You'll find 9 crystals that contain tantalum listed below together with their density and mean nearest-neighbour distance, each calculated with SevenNet-0 using SevenNet 0.13.0.

```
crystal       structure  density (g/cm³)  mean nearest-neighbour distance (Å)
Ta2O5                Cm              7.9                               1.9454
Li16Ta2N8O          R-3              3.8                               2.0148
Y2TaNbO8             P1              6.5                               2.0448
Ba3Ta2O8           R-3m              6.3                               2.0525
Ta2Nb2RuMoN6        P-6             10.1                               2.0652
TaAgO3             R-3c              8.9                               2.1054
ZrTaN2           P4/mmm             10.8                               2.2583
TaNbCo4           F-43m             11.0                               2.5170
HfTaIr6           Fm-3m             20.5                               2.7891
```

In most cases a higher density goes with a larger mean nearest-neighbour distance, although there are exceptions. There are exceptions, such as Ta2O5 compared with Ba3Ta2O8. The density is higher for Ta2O5, at 7.9 g/cm³ rather than 6.3 g/cm³, and yet the mean nearest-neighbour distance is smaller, at 1.9454 Å rather than 2.0525 Å. The mean nearest-neighbour distance is largest for HfTaIr6, at 2.7891 Å, and smallest for Ta2O5, at 1.9454 Å.